**Computed density of states near the Fermi level and work function for films that contain carbon**

The table collects the calculated density of states near the Fermi level and work function of 13 films that contain carbon, obtained with RPBE as implemented in VASP. The geometries used here had been obtained beforehand by relaxation with PBEsol.

```json
[
  {"crystal": "Ta2Nb4C3(10-10)", "crystal structure": "–", "film": "8 Å, Ta at the surface", "DOS within 0.2 eV of the Fermi level (states/eV per atom)": 0.928, "work function (eV)": 3.54},
  {"crystal": "Nb4Mo2C3(10-10)", "crystal structure": "–", "film": "8 Å, Mo at the surface", "DOS within 0.2 eV of the Fermi level (states/eV per atom)": 0.776, "work function (eV)": 3.55},
  {"crystal": "Mo3PC2(10-10)", "crystal structure": "–", "film": "8 Å, P at the surface", "DOS within 0.2 eV of the Fermi level (states/eV per atom)": 0.652, "work function (eV)": 4.83},
  {"crystal": "Ta2C(10-10)", "crystal structure": "CdI2 type", "film": "13.4 Å", "DOS within 0.2 eV of the Fermi level (states/eV per atom)": 0.631, "work function (eV)": 3.52},
  {"crystal": "TaNbC2(11-20)", "crystal structure": "P-6m2", "film": "9.1 Å", "DOS within 0.2 eV of the Fermi level (states/eV per atom)": 0.557, "work function (eV)": 3.75},
  {"crystal": "YNi2B2C(100)", "crystal structure": "I4/mmm", "film": "5.3 Å", "DOS within 0.2 eV of the Fermi level (states/eV per atom)": 0.515, "work function (eV)": 3.90},
  {"crystal": "Ti2SiC(010)", "crystal structure": "Pmc2_1", "film": "14.1 Å", "DOS within 0.2 eV of the Fermi level (states/eV per atom)": 0.510, "work function (eV)": 4.13},
  {"crystal": "MoC(10-10)", "crystal structure": "–", "film": "8 Å, C at the surface", "DOS within 0.2 eV of the Fermi level (states/eV per atom)": 0.398, "work function (eV)": 4.36},
  {"crystal": "TiTaC2(11-20)", "crystal structure": "R-3m", "film": "9.3 Å", "DOS within 0.2 eV of the Fermi level (states/eV per atom)": 0.376, "work function (eV)": 3.82},
  {"crystal": "TaC(110)", "crystal structure": "rock salt", "film": "9.4 Å", "DOS within 0.2 eV of the Fermi level (states/eV per atom)": 0.371, "work function (eV)": 3.79},
  {"crystal": "TiWC2(11-20)", "crystal structure": "R-3m", "film": "9.1 Å", "DOS within 0.2 eV of the Fermi level (states/eV per atom)": 0.367, "work function (eV)": 4.05},
  {"crystal": "Zr3CN2(10-10)", "crystal structure": "P-3m1", "film": "8.5 Å", "DOS within 0.2 eV of the Fermi level (states/eV per atom)": 0.319, "work function (eV)": 3.46},
  {"crystal": "TaSiC2(11-20)", "crystal structure": "R3m", "film": "9.6 Å", "DOS within 0.2 eV of the Fermi level (states/eV per atom)": 0.239, "work function (eV)": 3.83}
]
```

No clear relation between work function and density of states near the Fermi level is apparent in this table. Values of the density of states near the Fermi level range from 0.239 states/eV per atom for TaSiC2(11-20) to 0.928 states/eV per atom for Ta2Nb4C3(10-10). When the table is divided into the 3 crystals that contain niobium and the others, mean densities of states near the Fermi level of 0.754 states/eV per atom and 0.438 states/eV per atom are found, respectively.